A table of minimum direct gaps for crystals that contain lead

Below you will find 11 crystals that contain lead, together with their minimum direct gaps. These numbers were calculated using ABINIT 10.8.3 and LDA. Note for beginners: the structures were not relaxed with the same method. That step was done beforehand with PBE. Only the mean atomic mass column was not calculated in this way: it is taken from the formula.

| crystal | mean atomic mass (u) | minimum direct gap (eV) |
|---|---|---|
| HfPbO3 (R3m) | 86.74 | 2.93 |
| PbTiO3 (P4mm) | 60.61 | 2.80 |
| HfTiPb2O6 (R3m) | 73.68 | 2.73 |
| TiSnPb2O6 (R3m) | 67.70 | 2.53 |
| ZrTiPb2O6 (Pmm2) | 64.95 | 2.35 |
| PbSbAsO6 (P312) | 55.54 | 2.30 |
| SrTi2PbO6 (P4/mmm) | 48.65 | 1.95 |
| CsPbBr2Cl (P4/mmm) | 107.07 | 1.65 |
| TaPb2BiO6 (Fm-3m) | 90.03 | 1.00 |
| Cs2SnPbBr6 (P4/mmm) | 107.12 | 1.00 |
| SiPbC2 (P6_3mc) | 64.83 | 0.81 |

Of the crystals in the table, HfPbO3 has the largest minimum direct gap, at 2.93 eV, and SiPbC2 has the smallest, at 0.81 eV. Knowing the mean atomic mass of a crystal in this table tells us little about its minimum direct gap.